# A comparison of density of states near the Fermi level, band gap, lattice parameter a and formation energy across crystals of space group F-43m that contain lead

This section turns to 8 crystals of space group F-43m that contain lead, whose density of states near the Fermi level, band gap, lattice parameter a and formation energy were computed with PBE as implemented in Quantum ESPRESSO and are listed in the table that follows.

```
crystal     DOS within 0.2 eV of the Fermi level (states/eV per atom)  band gap (eV)  a (Å)  formation energy (eV/atom)
CrCoIrPb                                                         0.75           0.00   6.29                        0.40
Cu2AgPb                                                          0.25           0.00   6.57                        0.28
LiTiPbH6                                                         0.42           0.00   7.47                        0.11
Na2CdPb                                                          0.22           0.00   7.52                       -0.16
BaPbSO6                                                          1.32           0.00   8.28                       -1.02
CaZrRuPbO6                                                       0.26           0.00   8.09                       -2.05
CaZrNbPbO6                                                       0.34           0.00   8.21                       -2.53
SrHfNbPbO6                                                       0.36           0.00   8.23                       -2.64
```

Within this set, BaPbSO6 has the largest lattice parameter a, at 8.28 Å, whereas CrCoIrPb has the smallest lattice parameter a, at 6.29 Å. On the whole, crystals with a higher formation energy tend to have a smaller lattice parameter a, although the tendency is not without exceptions. An exception can be seen in BaPbSO6 compared with CaZrNbPbO6, since BaPbSO6 has a higher formation energy (-1.02 eV/atom as opposed to -2.53 eV/atom) but a larger lattice parameter a (8.28 Å as opposed to 8.21 Å).